For 8 elemental crystals, the net spin moment per atom and Fermi velocity were calculated with LDA, using FLEUR MaX-R8.1. The results are given in the following table. Structural relaxation had been carried out earlier with PBEsol, not with the method of these calculations.

\begin{tabular}{lrrr}
\hline
crystal & structure & net moment per atom (μB) & mean Fermi velocity (×10⁵ m/s) \\
\hline
Tb & hcp & 5.89 & 0.6 \\
Nd & hcp & 3.91 & 0.6 \\
Nd & fcc & 3.65 & 0.9 \\
Fe & bcc & 2.04 & 4.1 \\
Pr & hcp & 1.82 & 1.1 \\
Co & bcc & 1.67 & 2.9 \\
Co & hcp & 1.53 & 3.4 \\
Ni & Cmcm & 0.61 & 2.2 \\
\hline
\end{tabular}

The net spin moment per atom ranges from 0.61 μB for Ni to 5.89 μB for Tb. A higher Fermi velocity mostly goes together with a smaller net spin moment per atom in this table. An exception is found in Fe and Ni: the Fermi velocity of Fe is higher (4.1 ×10⁵ m/s against 2.2 ×10⁵ m/s), but its net spin moment per atom of 2.04 μB is larger than the 0.61 μB of Ni.